### Calculated mean nearest-neighbour distance and surface energy of films with (100) faces

We calculated the mean nearest-neighbour distance and surface energy of 10 films with (100) faces with rigid-ion Morse, using LAMMPS 22 Jul 2025, and the results are listed below.

| crystal | crystal structure | film | mean nearest-neighbour distance (Å) | surface energy (J/m²) |
|---|---|---|---|---|
| ZrSiO4(100) | I-4m2 | 5.6 Å | 1.7788 | 1.71 |
| MgTiO3(100) | C2/m | 12.7 Å | 1.8416 | 0.69 |
| CaLi2GeO4(100) | I-42m | 12.8 Å | 1.8561 | 1.17 |
| SrZrO3(100) | Pnma | 11.6 Å | 2.1603 | 1.88 |
| Sr2ZrTiO6(100) | I4/m | 8.5 Å | 2.0543 | 1.72 |
| ZnGeO3(100) | Pnma | 5.1 Å | 1.8378 | 1.58 |
| SiGeO4(100) | P-42_1m | 8.7 Å | 1.6942 | 1.86 |
| ZrO2(100) | Pca2_1 | 5.2 Å | 2.0280 | 2.42 |
| ZnO(100) | P4_2/mnm | 5.5 Å | 1.8908 | 0.94 |
| TiGeO4(100) | Cmmm | 6.5 Å | 1.8099 | 1.71 |

We do not see any clear link between surface energy and mean nearest-neighbour distance for these crystals.